Results for crystals that contain oxygen: band gaps

For this table we calculated the band gaps of 7 crystals that contain oxygen, using AM05 as implemented in Elk. The structures used here were relaxed beforehand with r2SCAN. The mean atomic mass column needs no calculation of its own, since the formula fixes it.

| crystal | mean atomic mass (u) | band gap (eV) |
|---|---|---|
| WO2 (I4_1/amd) | 72 | 0.00 |
| CsNbO3 (cubic perovskite) | 55 | 1.32 |
| Li2O (antifluorite) | 10 | 4.98 |
| Ge3SnO8 (P2/m) | 39 | 1.31 |
| MgO (rock salt) | 20 | 4.84 |
| CeO2 (fluorite) | 57 | 1.94 |
| SrO (rock salt) | 52 | 3.28 |

On the whole, band gap and mean atomic mass move in opposite directions here: a larger band gap usually comes with a lower mean atomic mass. The trend does not hold for CeO2 and Ge3SnO8. CeO2 has a larger band gap than Ge3SnO8 (1.94 eV and 1.31 eV). Its mean atomic mass of 57 u is still higher than the 39 u of Ge3SnO8. If you sort by band gap, Li2O comes out on top with 4.98 eV, while WO2 sits at the bottom with 0.00 eV.